Formation energy and band gap of crystals that contain bromine

For 13 crystals that contain bromine the table gives formation energy and band gap, each value calculated at the PBE+D3(BJ) level with VASP 6.6.1. Keep in mind that the calculations say nothing about whether each crystal can be made, and some of these exist only on paper.

| crystal | formation energy (eV/atom) | band gap (eV) |
|---|---|---|
| P5Br2 (R-3m) | 0.10 | 0.00 |
| Al2PBr (R3m) | -0.22 | 0.66 |
| VBiAs2Br2 (Pmm2) | -0.31 | 0.00 |
| VTlP2Br2 (P-6m2) | -0.35 | 0.00 |
| Ti2As3P2Br3 (Cm) | -0.48 | 0.00 |
| NbAlBr2N2 (Pm) | -0.93 | 1.04 |
| NbBiBr8 (C2/m) | -0.96 | 0.40 |
| Bi2BrClO2 (P2_1/m) | -1.35 | 2.34 |
| Hf2I3Br3 (Pm) | -1.37 | 0.00 |
| TiBr4 (P2/c) | -1.40 | 1.67 |
| Mg2IBr3 (P3m1) | -1.63 | 3.03 |
| LiScBr4 (Cmmm) | -1.85 | 2.07 |
| CsCaBr3 (cubic perovskite) | -2.23 | 4.52 |

Looking across the table, a higher formation energy tends to come with a smaller band gap. An exception is Al2PBr: its formation energy is higher than that of Hf2I3Br3 (-0.22 eV/atom against -1.37 eV/atom), yet its band gap is larger (0.66 eV against 0.00 eV). Of the crystals here, 4 contain phosphorus. Their mean formation energy is -0.24 eV/atom, against -1.34 eV/atom for the others.